For this exercise I calculated the band gaps of 9 crystals that contain aluminium with SCAN, running VASP 6.6.1, and collected the results in the table below. Before these calculations, I relaxed the crystal structures with a different method, r2SCAN. The mean atomic mass in the table is not a result of the calculations. It follows from the formula alone.

| crystal | structure | band gap (eV) | mean atomic mass (u) |
|---|---|---|---|
| LuScAl2O6 | I-42m | 3.46 | 36.99 |
| AlGa3S6 | R3 | 1.54 | 42.85 |
| AlGa2AsN2 | C222_1 | 1.24 | 44.89 |
| AlGa2AsP2 | C222_1 | 1.74 | 50.55 |
| TiTaAl3Co3 | R-3m | 0.00 | 60.82 |
| AlIn4As2P3 | R3m | 0.69 | 72.90 |
| Al2Ni6BiSb | Pmm2 | 0.00 | 73.69 |
| AlSb | zinc blende | 1.40 | 74.37 |
| Nb6AlIn | Pm-3 | 0.00 | 87.40 |

On the whole, mean atomic mass falls as band gap rises in this table, though not in every case. Compare AlSb with TiTaAl3Co3: with band gap values of 1.40 eV and 0.00 eV, the band gap of AlSb is larger. Its mean atomic mass, however, is higher, at 74.37 u against 60.82 u.